Calculated Young's modulus and Grüneisen parameter for crystals of space group P4/mmm that contain bromine

For 10 crystals of space group P4/mmm that contain bromine, the Young's modulus and Grüneisen parameter given here were computed with PET-OMAD-S, using UPET.

| crystal | Young's modulus (GPa) | Grüneisen parameter at 300 K |
|---|---|---|
| Rb2IBr | 15 | 1.584 |
| K2PtBr4 | 17 | 1.450 |
| LuBi2BrO4 | 116 | 1.814 |
| K2PdBr4 | 17 | 1.402 |
| K2IBr | 17 | 1.596 |
| RbKBr2 | 19 | 1.657 |
| Rb2BrCl | 20 | 1.583 |
| Ag2BrCl | 25 | 2.609 |
| Na2BrCl | 34 | 1.779 |
| K2BrCl | 22 | 1.660 |

There is a broad tendency for the Grüneisen parameter to follow the Young's modulus, so that a higher Young's modulus mostly comes with a larger Grüneisen parameter. Among the crystals that break the pattern are K2PtBr4 and Rb2IBr, where a higher Young's modulus for K2PtBr4 (17 GPa against 15 GPa) goes with a smaller Grüneisen parameter (1.450 against 1.584).